Calculations with r2SCAN in VASP gave the bulk modulus, shear modulus, Debye temperature and band gap of the 6 crystals that contain oxygen in this table.

```json
[
  {"crystal": "BaCaHf2O6 (Pmm2)", "bulk modulus (GPa)": 158, "shear modulus (GPa)": 86.7, "elastic Debye temperature (K)": 468, "band gap (eV)": 4.19},
  {"crystal": "Ca2CuO3 (Immm)", "bulk modulus (GPa)": 125, "shear modulus (GPa)": 71.3, "elastic Debye temperature (K)": 584, "band gap (eV)": 0.00},
  {"crystal": "SrFeO3 (cubic perovskite)", "bulk modulus (GPa)": 157, "shear modulus (GPa)": 104.6, "elastic Debye temperature (K)": 633, "band gap (eV)": 0.00},
  {"crystal": "YO (rock salt)", "bulk modulus (GPa)": 156, "shear modulus (GPa)": 88.9, "elastic Debye temperature (K)": 518, "band gap (eV)": 0.00},
  {"crystal": "CaSiO3 (cubic perovskite)", "bulk modulus (GPa)": 244, "shear modulus (GPa)": 170.8, "elastic Debye temperature (K)": 1002, "band gap (eV)": 4.81},
  {"crystal": "InCuO2 (R-3m)", "bulk modulus (GPa)": 133, "shear modulus (GPa)": 37.9, "elastic Debye temperature (K)": 342, "band gap (eV)": 0.67}
]
```

Crystals with a higher bulk modulus mostly have a larger band gap. SrFeO3 and InCuO2 go against it. Although the bulk modulus of SrFeO3 (157 GPa) is higher than that of InCuO2 (133 GPa), its band gap (0.00 eV) is smaller than the 0.67 eV of InCuO2. The bulk modulus of BaCaHf2O6, 158 GPa, is close to that of YO, 156 GPa. The band gap is not: 4.19 eV for BaCaHf2O6, 0.00 eV for YO.